## Calculated Young's modulus, longitudinal speed of sound and formation energy for crystals of space group C2

Listed here are 16 crystals of space group C2, each with its Young's modulus, longitudinal speed of sound and formation energy as calculated in UPET at the PET-OMAD-S+D3(BJ) level.

```
crystal	Young's modulus (GPa)	longitudinal speed of sound (km/s)	formation energy (eV/atom)
Al2Ga4PN5	215	7.5	-0.72
Hf3Si3N8	204	6.1	-1.40
Zr3Si3N8	180	7.4	-1.35
Mg3Zn3Al4N8	178	7.5	-0.85
Al3InAs2N2	137	6.2	-0.59
Al2Ga4P5N	126	6.4	-0.45
MgZn5Al4N8	86	5.1	-0.65
Al2In4B2Sb3As5	78	4.4	0.07
Zn6TeSe3S2	75	4.5	-0.63
Al3InSb2As2	74	4.6	-0.15
Zn6Te2Se3S	70	4.2	-0.53
AlGa3In2Sb2As4	68	4.2	-0.13
AlGaInSbAs2	68	4.3	-0.15
In2Cu2SeS3	58	4.4	-0.50
Zn2Cd2Te3Se	48	3.6	-0.35
Si2GeS6	42	4.5	-0.58
```

There is a general tendency for the longitudinal speed of sound to be lower in crystals whose formation energy is higher, with some exceptions. The tendency does not hold for Al2Ga4P5N and Zn6TeSe3S2. Although the formation energy of Al2Ga4P5N is higher (-0.45 eV/atom against -0.63 eV/atom), its longitudinal speed of sound is higher than that of Zn6TeSe3S2 (6.4 km/s against 4.5 km/s).

Al2In4B2Sb3As5 shows the highest formation energy in this set, 0.07 eV/atom, and Hf3Si3N8 the lowest, -1.40 eV/atom. Averaged over the 3 crystals that contain silicon, the formation energy is -1.11 eV/atom, compared with -0.43 eV/atom for the rest.

Not every crystal here is necessarily one that can be made. Calculations of this kind do not settle that question, and some entries exist only on paper.